Summary of mean nearest-neighbour distance, basal-plane product of resistivity and mean free path, density of states near the Fermi level and basal-plane Drude plasma energy across crystals of space group P3m1

Calculated mean nearest-neighbour distance, basal-plane product of resistivity and mean free path, density of states near the Fermi level and basal-plane Drude plasma energy for 9 crystals of space group P3m1 are tabulated here. Method: r2SCAN, program: unnamed code.

```json
[
  {"crystal": "Cu2RhIr", "mean nearest-neighbour distance (Å)": 2.58, "basal-plane product of resistivity and mean free path (×10⁻¹⁶ Ω m²)": 6.9, "DOS within 0.2 eV of the Fermi level (states/eV per atom)": 0.90, "basal-plane Drude plasma energy (eV)": 6.211},
  {"crystal": "TiAl2Cu", "mean nearest-neighbour distance (Å)": 2.67, "basal-plane product of resistivity and mean free path (×10⁻¹⁶ Ω m²)": 11.6, "DOS within 0.2 eV of the Fermi level (states/eV per atom)": 0.72, "basal-plane Drude plasma energy (eV)": 3.826},
  {"crystal": "AlWN2", "mean nearest-neighbour distance (Å)": 1.89, "basal-plane product of resistivity and mean free path (×10⁻¹⁶ Ω m²)": 16.0, "DOS within 0.2 eV of the Fermi level (states/eV per atom)": 0.65, "basal-plane Drude plasma energy (eV)": 3.220},
  {"crystal": "Ti2AlCu", "mean nearest-neighbour distance (Å)": 2.67, "basal-plane product of resistivity and mean free path (×10⁻¹⁶ Ω m²)": 13.8, "DOS within 0.2 eV of the Fermi level (states/eV per atom)": 0.53, "basal-plane Drude plasma energy (eV)": 3.397},
  {"crystal": "TaWMoP3", "mean nearest-neighbour distance (Å)": 2.47, "basal-plane product of resistivity and mean free path (×10⁻¹⁶ Ω m²)": 14.6, "DOS within 0.2 eV of the Fermi level (states/eV per atom)": 0.44, "basal-plane Drude plasma energy (eV)": 4.113},
  {"crystal": "Ta2V2CN", "mean nearest-neighbour distance (Å)": 2.08, "basal-plane product of resistivity and mean free path (×10⁻¹⁶ Ω m²)": 13.2, "DOS within 0.2 eV of the Fermi level (states/eV per atom)": 0.43, "basal-plane Drude plasma energy (eV)": 4.131},
  {"crystal": "AlWC2", "mean nearest-neighbour distance (Å)": 1.97, "basal-plane product of resistivity and mean free path (×10⁻¹⁶ Ω m²)": 17.9, "DOS within 0.2 eV of the Fermi level (states/eV per atom)": 0.42, "basal-plane Drude plasma energy (eV)": 3.283},
  {"crystal": "ZrHfTiN3", "mean nearest-neighbour distance (Å)": 2.21, "basal-plane product of resistivity and mean free path (×10⁻¹⁶ Ω m²)": 7.8, "DOS within 0.2 eV of the Fermi level (states/eV per atom)": 0.34, "basal-plane Drude plasma energy (eV)": 6.920},
  {"crystal": "MoSi2C3", "mean nearest-neighbour distance (Å)": 1.91, "basal-plane product of resistivity and mean free path (×10⁻¹⁶ Ω m²)": 21.6, "DOS within 0.2 eV of the Fermi level (states/eV per atom)": 0.22, "basal-plane Drude plasma energy (eV)": 2.903}
]
```

In most cases a larger mean nearest-neighbour distance comes with a smaller basal-plane product of resistivity and mean free path. The comparison between Ti2AlCu and ZrHfTiN3 breaks the pattern. The mean nearest-neighbour distance is 2.67 Å for Ti2AlCu and 2.21 Å for ZrHfTiN3, but the basal-plane product of resistivity and mean free path of Ti2AlCu, 13.8 ×10⁻¹⁶ Ω m², is larger than the 7.8 ×10⁻¹⁶ Ω m² found for ZrHfTiN3. TaWMoP3 against Ta2V2CN breaks the tendency too. The mean nearest-neighbour distance of TaWMoP3 is larger (2.47 Å vs. 2.08 Å), but its basal-plane product of resistivity and mean free path, 14.6 ×10⁻¹⁶ Ω m², is larger than the 13.2 ×10⁻¹⁶ Ω m² of Ta2V2CN.